Change in volume per atom and maximum atomic spin moment across arsenic-doped crystals

Below you'll find change in volume per atom and maximum atomic spin moment for 14 arsenic-doped crystals. These are calculated values. I used the unnamed code with r2SCAN.

```
crystal	crystal structure	defect	change in volume (%)	max. spin moment of an atom (μB)
Ga2Ag2Te3S	C2	As-doped, cell of 32 atoms	-1.623	0.271
SrTiO3	cubic perovskite	As-doped, cell of 40 atoms	-1.009	0.342
Li2Se	antifluorite	As-doped, cell of 48 atoms	0.394	0.312
Mg2ZnCd2S5	Imm2	As-doped, cell of 30 atoms	1.033	0.376
PbTiO3	P4mm	As-doped, cell of 40 atoms	1.101	0.162
In2S3	R-3c	As-doped, cell of 30 atoms	1.169	0.429
Co	hcp	As-doped, cell of 36 atoms	1.190	1.862
Ni2SiO4	spinel	As-doped, cell of 56 atoms	1.486	1.684
Hg3S2Cl2	I2_13	As-doped, cell of 28 atoms	1.550	0.302
ZnAlNO	Pmc2_1	As-doped, cell of 32 atoms	5.079	0.306
TiZnO3	R3c	As-doped, cell of 40 atoms	5.209	0.337
Ca2NiN2	I4/mmm	As-doped, cell of 30 atoms	5.425	1.128
BeO	P4_2/mnm	As-doped, cell of 32 atoms	7.994	0.262
Mg2SiO4	spinel	As-doped, cell of 28 atoms	9.465	0.344
```

As-doped Mg2SiO4 has the largest change in volume per atom, at 9.465 %. As-doped Ga2Ag2Te3S has the smallest, at −1.623 %. There is no clear trend between maximum atomic spin moment and change in volume per atom in these crystals. As-doped SrTiO3 and As-doped Mg2SiO4 are close in maximum atomic spin moment (0.342 μB, 0.344 μB) but not in change in volume per atom (−1.009 %, 9.465 %).